Using VASP 6.6.1 and PBEsol, I worked out the density of states near the Fermi level and formation energy of 13 crystals that contain molybdenum. The results are gathered in the table. I include the mean atomic mass for reference. It depends only on the formula.

```json
[
  {"crystal": "HfNiMo", "structure": "Imma", "DOS within 0.2 eV of the Fermi level (states/eV per atom)": 1.10, "mean atomic mass (u)": 111.0, "formation energy (eV/atom)": -0.212},
  {"crystal": "CoPtMo2", "structure": "P3m1", "DOS within 0.2 eV of the Fermi level (states/eV per atom)": 0.99, "mean atomic mass (u)": 111.5, "formation energy (eV/atom)": 0.088},
  {"crystal": "ZrCrMo2", "structure": "P2/m", "DOS within 0.2 eV of the Fermi level (states/eV per atom)": 0.80, "mean atomic mass (u)": 83.8, "formation energy (eV/atom)": 0.160},
  {"crystal": "Ni3Mo", "structure": "Pmmn", "DOS within 0.2 eV of the Fermi level (states/eV per atom)": 0.78, "mean atomic mass (u)": 68.0, "formation energy (eV/atom)": -0.123},
  {"crystal": "VMoTe4", "structure": "P2/m", "DOS within 0.2 eV of the Fermi level (states/eV per atom)": 0.59, "mean atomic mass (u)": 109.5, "formation energy (eV/atom)": -0.211},
  {"crystal": "Ta2Mo5", "structure": "I4/mmm", "DOS within 0.2 eV of the Fermi level (states/eV per atom)": 0.50, "mean atomic mass (u)": 120.2, "formation energy (eV/atom)": -0.145},
  {"crystal": "Ba2CuMoSe6", "structure": "I4/m", "DOS within 0.2 eV of the Fermi level (states/eV per atom)": 0.46, "mean atomic mass (u)": 90.8, "formation energy (eV/atom)": -0.892},
  {"crystal": "HfMo3N4", "structure": "C2/m", "DOS within 0.2 eV of the Fermi level (states/eV per atom)": 0.37, "mean atomic mass (u)": 65.3, "formation energy (eV/atom)": -0.889},
  {"crystal": "Ta2NbMoC2", "structure": "P3m1", "DOS within 0.2 eV of the Fermi level (states/eV per atom)": 0.34, "mean atomic mass (u)": 95.8, "formation energy (eV/atom)": -0.520},
  {"crystal": "CoNiMoSi6", "structure": "I4mm", "DOS within 0.2 eV of the Fermi level (states/eV per atom)": 0.32, "mean atomic mass (u)": 42.5, "formation energy (eV/atom)": -0.385},
  {"crystal": "NbMo2Si6", "structure": "C222", "DOS within 0.2 eV of the Fermi level (states/eV per atom)": 0.28, "mean atomic mass (u)": 50.4, "formation energy (eV/atom)": -0.599},
  {"crystal": "TiNb2MoN4", "structure": "P2/m", "DOS within 0.2 eV of the Fermi level (states/eV per atom)": 0.28, "mean atomic mass (u)": 48.2, "formation energy (eV/atom)": -1.208},
  {"crystal": "AgMoO3", "structure": "cubic perovskite", "DOS within 0.2 eV of the Fermi level (states/eV per atom)": 0.23, "mean atomic mass (u)": 50.4, "formation energy (eV/atom)": -1.416}
]
```

The formation energies range from -1.416 eV/atom for AgMoO3 up to 0.160 eV/atom for ZrCrMo2. I see a general tendency for the density of states near the Fermi level to be higher when the formation energy is higher. It is a tendency, not a law.

The tendency does not hold for Ni3Mo compared with HfNiMo. Although the formation energy of Ni3Mo is higher (-0.123 eV/atom against -0.212 eV/atom), its density of states near the Fermi level, 0.78 states/eV per atom, is lower than the 1.10 states/eV per atom of HfNiMo. HfNiMo and VMoTe4 have almost the same formation energy, -0.212 eV/atom and -0.211 eV/atom, but clearly different densities of states near the Fermi level: 1.10 states/eV per atom and 0.59 states/eV per atom.